# Calculated gap between filled and empty levels and defect formation energy of point defects in crystals that contain oxygen

For 14 point defects in crystals that contain oxygen, the gap between filled and empty levels and defect formation energy listed here were calculated with PBE, using Quantum ESPRESSO 7.5.

```
crystal     crystal structure                                             defect  gap between filled and empty levels (eV)  defect formation energy (eV)
AlInCdO4                  R3m                       Cd vacancy, cell of 27 atoms                                      0.00                         4.486
SnO2                 P4_2/mnm                  Li interstitial, cell of 25 atoms                                      0.00                        -1.153
TaNbO5                     Cm                   H interstitial, cell of 29 atoms                                      0.00                         0.337
Li2NbBiO6                  R3                  Bi interstitial, cell of 41 atoms                                      0.15                        -2.751
AlCo2O4                  Imma                Co-on-Al antisite, cell of 28 atoms                                      0.39                         4.540
Li2TiWO6                   R3                        W vacancy, cell of 39 atoms                                      0.39                        12.331
LiHO                        –                Li vacancy, sheet, cell of 23 atoms                                      0.49                         4.864
Mg2ZnCdO4                  Pm                Mg-on-Zn antisite, cell of 32 atoms                                      1.34                        -2.364
AlGaIn2O6                  Cm  Al-on-In antisite (6-fold site), cell of 30 atoms                                      1.40                        -3.177
MnSO4                    Cmcm                   S interstitial, cell of 37 atoms                                      1.42                         3.163
CuScO2               P6_3/mmc                        O vacancy, cell of 31 atoms                                      1.55                         5.250
Mg3Zn4CdO8                 Pm          O vacancy (site 4 of 6), cell of 31 atoms                                      1.88                         3.511
SiGeO4                 P2_1/c                Ge-on-Si antisite, cell of 36 atoms                                      2.63                         3.122
Al2GaInO6                  R3                Al-on-In antisite, cell of 40 atoms                                      3.06                        -3.504
```

At the top of the range in defect formation energy stands the W vacancy in Li2TiWO6 with 12.331 eV, while the Al-on-In antisite in Al2GaInO6, with -3.504 eV, sits at the bottom. Within this set, knowing the gap between filled and empty levels gives no clear indication of the defect formation energy.

Here the defects carry no charge, and their energies assume exchange of atoms with the pure elements.